The table below holds the formation energy, minimum direct gap and volume per atom of 6 crystals of three elements, obtained from PBEsol+D3(BJ) calculations performed in GPAW.

```
crystal   structure  formation energy (eV/atom)  minimum direct gap (eV)  volume per atom (Å³)
BaMg2Sb2      P-3m1                     −0.7740                    1.530                 30.20
GaInP2        P-4m2                     −0.2377                    1.038                 22.28
MgPbS2         R-3m                     −1.0883                    1.277                 20.72
B3AsP2         P3m1                     −0.2930                    2.592                 11.98
NaHF2          R-3m                     −2.3054                    7.175                 11.62
MgZnF4         Cmmm                     −2.9030                    4.874                 11.14
```

The highest formation energy belongs to GaInP2 (−0.2377 eV/atom), the lowest to MgZnF4 (−2.9030 eV/atom). In most cases, the formation energy is higher where the volume per atom is larger. Compared with GaInP2, BaMg2Sb2 has a larger volume per atom, 30.20 Å³ against 22.28 Å³, and nevertheless a lower formation energy, −0.7740 eV/atom against −0.2377 eV/atom.